The volume per atom and density of crystals that contain antimony

For 6 crystals that contain antimony, the table gives the volume per atom and density. The values come from calculations with PBEsol+D3(BJ), carried out in Quantum ESPRESSO 7.5. The mean atomic mass is not a result of the calculations. It follows directly from the formula.

```
crystal  structure  mean atomic mass (u)  volume per atom (Å³)  density (g/cm³)
KSbF6     P4_2/mcm                    34                16.302            3.500
Mg3SbAs       Cmme                    54                24.829            3.606
GaAlSb2      P-4m2                    85                27.939            5.055
Sb2Se3        R-3m                    96                24.767            6.442
Sb2Te3        R-3m                   125                29.787            6.983
BeAuSb      P6_3mc                   109                18.654            9.725
```

Crystals with a higher mean atomic mass tend to have a higher density as well. The tendency does not hold for Sb2Te3 and BeAuSb. Although the mean atomic mass is higher for Sb2Te3, at 125 u compared with 109 u, its density of 6.983 g/cm³ is lower than the 9.725 g/cm³ of BeAuSb. Heavier atoms would by themselves make Sb2Te3 denser than BeAuSb. The atoms of Sb2Te3, however, take up more space. The volume per atom is 29.787 Å³ for Sb2Te3 and 18.654 Å³ for BeAuSb. This is why Sb2Te3 is the less dense crystal.